The table lists outward shift of the neighbours, maximum shift of a host atom and defect formation energy for 18 point defects in crystals that contain potassium, all calculated with SevenNet-0 in SevenNet.

```
crystal    crystal structure                                                              defect  mean outward shift of neighbours (Å)  max. shift of a host atom (Å)  defect formation energy (eV)
KLiTa2O6                  R3                   Li-on-Ta antisite (site 1 of 2), cell of 30 atoms                                   0.2                          0.482                         11.42
K2SnO3                  Pnma                                        Sn vacancy, cell of 23 atoms                                   0.6                          1.835                          7.83
KLaHf2O6               I-42m                           O vacancy (4-fold site), cell of 39 atoms                                   0.1                          0.400                          6.59
RbKMg2F6              P4/mmm                                  K-on-Mg antisite, cell of 30 atoms                                   0.3                          0.302                          6.32
K3Ta2NbO9             P4/mmm                           O vacancy (site 1 of 4), cell of 29 atoms                                   0.1                          0.145                          5.51
K3CO3F                  R-3c                                         F vacancy, cell of 31 atoms                                   0.1                          0.111                          5.10
KBe2BO3F2                R32                                         F vacancy, cell of 35 atoms                                   0.5                          0.540                          4.94
KBa2Nb3O9              P-3m1                          Nb vacancy (site 1 of 2), cell of 29 atoms                                   0.1                          0.196                          4.94
K2NbSbO6                Pmm2                           O vacancy (site 3 of 5), cell of 29 atoms                                   0.2                          0.306                          3.50
KCrS2                   R-3m                                        Cr vacancy, cell of 27 atoms                                   0.2                          0.214                          3.34
KNaSb2O6                  R3                                        Na vacancy, cell of 39 atoms                                   0.1                          0.284                          3.24
K2TaNbO6               Fm-3m                                         K vacancy, cell of 39 atoms                                   0.0                          0.190                          3.22
KAgMo2C2               P-6m2                                        Mo vacancy, cell of 23 atoms                                   0.2                          0.200                          2.69
K4I3Cl                 Pm-3m                  K vacancy (next to 2 Cl and 4 I), cell of 31 atoms                                   0.1                          0.379                          2.30
KLaTe2                  R-3m                                        Te vacancy, cell of 27 atoms                                   0.2                          0.282                          2.22
K2PtH6                 Fm-3m                                         K vacancy, cell of 35 atoms                                   0.0                          0.029                          1.99
KPt2S3                  R-3m                                         K vacancy, cell of 23 atoms                                   0.0                          0.086                          1.95
KCl                     Immm  K vacancy, −1% biaxial strain in the (110) plane, cell of 31 atoms                                   0.1                          0.135                         -0.56
```

Of the crystals in the table, the Sn vacancy in K2SnO3 has the largest maximum shift of a host atom, 1.835 Å, and the K vacancy in K2PtH6 the smallest maximum shift of a host atom, 0.029 Å. The outward shift of the neighbours and the maximum shift of a host atom tend to rise together: a crystal whose outward shift of the neighbours is larger usually has a larger maximum shift of a host atom. The Cr vacancy in KCrS2 runs against this: its outward shift of the neighbours is larger than that of the O vacancy in KLaHf2O6 (0.2 Å against 0.1 Å), yet its maximum shift of a host atom, 0.214 Å, is smaller than the 0.400 Å of the O vacancy in KLaHf2O6. Likewise, the Mo vacancy in KAgMo2C2 has a larger outward shift of the neighbours than the K vacancy in K4I3Cl (0.2 Å vs. 0.1 Å), and still the maximum shift of a host atom of the Mo vacancy in KAgMo2C2, 0.200 Å, is smaller than that of the K vacancy in K4I3Cl, 0.379 Å.